For 11 crystals that contain oxygen we calculated Poisson's ratio, maximum zone-centre phonon frequency without LO shift, elastic constant C44 and elastic constant C11 with PET-OMAD-S, using UPET, and collected the results in the table.

| crystal | structure | Poisson's ratio | max. phonon at Γ, no LO shift (cm⁻¹) | C44 (GPa) | C11 (GPa) |
|---|---|---|---|---|---|
| MoPbO4 | I4_1/a | 0.34 | 848.4 | 24 | 107.3 |
| GaAuO2 | P6_3/mmc | 0.34 | 682.6 | 34 | 244.5 |
| Zn2GaIn3O8 | R-3m | 0.32 | 602.7 | 59 | 244.7 |
| VAuO2 | R-3m | 0.32 | 644.4 | 1 | 270.9 |
| LiNbO3 | R-3 | 0.31 | 755.9 | 21 | 208.0 |
| InBO3 | R-3c | 0.30 | 1212.3 | 67 | 319.6 |
| ScBO3 | R-3c | 0.30 | 1204.8 | 72 | 328.0 |
| W2TeO9 | P-3m1 | 0.26 | 1023.2 | 204 | 375.5 |
| MgSiO3 | R-3 | 0.24 | 774.0 | 103 | 427.2 |
| Li2NbBiO6 | R3 | 0.23 | 751.3 | 82 | 183.4 |
| TiO | NiAs type | 0.20 | 483.6 | 192 | 431.0 |

There is a tendency for the elastic constant C44 to be higher in crystals whose elastic constant C11 is higher. Compare VAuO2 with Li2NbBiO6. With 270.9 GPa, VAuO2 has a higher elastic constant C11 than Li2NbBiO6 (183.4 GPa), and still its elastic constant C44 of 1 GPa is lower than that of Li2NbBiO6, which is 82 GPa. No crystal here exceeds the elastic constant C11 of TiO, which is 431.0 GPa, and none falls below that of MoPbO4, which is 107.3 GPa.